# Calculated work function and density of states near the Fermi level in films with (100) faces

The table lists work function and density of states near the Fermi level for 12 films with (100) faces. All values were calculated with r2SCAN in GPAW.

```
crystal       crystal structure    film  work function (eV)  DOS within 0.2 eV of the Fermi level (states/eV per atom)
RuWO4(100)                 Cmmm  13.5 Å                5.85                                                      0.569
NbNi3(100)                 Pmmn   6.3 Å                4.77                                                      0.461
Cu3Sn(100)                 Pmmn   6.4 Å                4.66                                                      0.374
NiAg2Sn(100)             P4/nmm   6.3 Å                4.48                                                      0.595
Hf2Al3(100)                Fdd2   4.7 Å                4.41                                                      0.752
NiCu5(100)                 C2/m   7.5 Å                4.41                                                      0.463
ZnAl4Ni(100)               I422  15.1 Å                4.35                                                      0.340
NbAsP(100)                 C2/m   4.0 Å                4.33                                                      0.539
HfVSi(100)               P4/nmm   5.4 Å                4.18                                                      0.883
YNi2B2C(100)             I4/mmm   5.3 Å                4.06                                                      0.493
Hf3Si2(100)              P4/mbm   3.5 Å                3.83                                                      1.083
SrAl4(100)               I4/mmm   8.8 Å                3.74                                                      0.380
```

The density of states near the Fermi level ranges from 0.340 states/eV per atom for ZnAl4Ni(100) to 1.083 states/eV per atom for Hf3Si2(100). The density of states near the Fermi level does not follow the work function in any clear way here. Split the table by whether the crystals contain hafnium. The 3 that do have a mean density of states near the Fermi level of 0.906 states/eV per atom. The others have a mean of 0.468 states/eV per atom. The work function hardly separates Hf2Al3(100) (4.41 eV) from ZnAl4Ni(100) (4.35 eV). The density of states near the Fermi level does, at 0.752 states/eV per atom against 0.340 states/eV per atom.